**Crystals that contain hafnium compared by densities of states near the Fermi level**

Take 11 crystals that contain hafnium. Their densities of states near the Fermi level were worked out with PBE in CP2K, and that is what the table shows. Before any of this, the structures had been relaxed with a different method, LDA. The mean atomic mass column is different from the others, since it comes straight from the formula rather than from any calculation.

| crystal | structure | mean atomic mass (u) | DOS within 0.2 eV of the Fermi level (states/eV per atom) |
|---|---|---|---|
| HfTiC2 | R-3m | 62.6 | 0.1 |
| HfTiN2 | C2/m | 63.6 | 0.4 |
| Hf3Nb2C5 | R-3m | 78.1 | 0.2 |
| HfSi2 | Fddd | 78.2 | 0.3 |
| Hf2TaNbCN3 | P4mm | 85.6 | 0.3 |
| ZrHf4N5 | I4/mmm | 87.5 | 0.3 |
| Hf3CN2 | P-3m1 | 95.9 | 0.3 |
| ZrHfAl | Ima2 | 98.9 | 1.0 |
| ZrHfGa | Ima2 | 113.1 | 0.9 |
| Mg3Hf3Tl2 | Amm2 | 127.1 | 0.6 |
| Hf2Cu | I4/mmm | 140.2 | 0.5 |

There is a tendency here: where the mean atomic mass is higher, the density of states near the Fermi level is usually higher too. Compare Hf2Cu with ZrHfAl. The mean atomic mass is higher for Hf2Cu (140.2 u against 98.9 u), but the density of states near the Fermi level of Hf2Cu is lower (0.5 states/eV per atom against 1.0 states/eV per atom). Averaged over the 3 crystals that contain zirconium, the density of states near the Fermi level is 0.7 states/eV per atom. For the remaining ones it is 0.3 states/eV per atom.